### Results for crystals that contain sulfur: band gap and effective hole mass

This table contains band gap and effective hole mass of 12 crystals that contain sulfur. The values come from LDA calculations run in Quantum ESPRESSO. All structures were first relaxed with r2SCAN and then used as input.

```json
[
  {"crystal": "ZnH2SO5 (P-1)", "band gap (eV)": 4.414, "hole mass (mₑ)": 1.769},
  {"crystal": "Zr2Si2SO7 (Cm)", "band gap (eV)": 2.721, "hole mass (mₑ)": 1.566},
  {"crystal": "Hf2Si2SO7 (Cm)", "band gap (eV)": 3.321, "hole mass (mₑ)": 1.510},
  {"crystal": "Na2GeS3 (Cmc2_1)", "band gap (eV)": 2.195, "hole mass (mₑ)": 1.290},
  {"crystal": "La2HSeSF (P3m1)", "band gap (eV)": 1.734, "hole mass (mₑ)": 1.168},
  {"crystal": "Ag2GeS3 (Cmc2_1)", "band gap (eV)": 0.382, "hole mass (mₑ)": 0.903},
  {"crystal": "Mg2Zn2SeS3 (Pmm2)", "band gap (eV)": 1.970, "hole mass (mₑ)": 0.745},
  {"crystal": "CaS2 (I4/mmm)", "band gap (eV)": 1.012, "hole mass (mₑ)": 0.720},
  {"crystal": "Li2GeS3 (Cmc2_1)", "band gap (eV)": 2.285, "hole mass (mₑ)": 0.652},
  {"crystal": "Zn5SeS4 (I-4m2)", "band gap (eV)": 1.625, "hole mass (mₑ)": 0.333},
  {"crystal": "Zn4SeS3 (Pmm2)", "band gap (eV)": 1.539, "hole mass (mₑ)": 0.310},
  {"crystal": "Pb5Te2SeS2 (I4mm)", "band gap (eV)": 0.571, "hole mass (mₑ)": 0.304}
]
```

The largest effective hole mass in the table belongs to ZnH2SO5 (1.769 mₑ), the smallest to Pb5Te2SeS2 (0.304 mₑ). The data show a tendency for band gap to increase with effective hole mass: entries with a larger effective hole mass mostly have a larger band gap. Ag2GeS3 and Zn5SeS4 do not follow this tendency. Ag2GeS3 has the larger effective hole mass (0.903 mₑ against 0.333 mₑ), but its band gap is smaller (0.382 eV against 1.625 eV). Averaged over the 3 entries that contain oxygen, the effective hole mass is 1.615 mₑ, compared with 0.714 mₑ for the rest.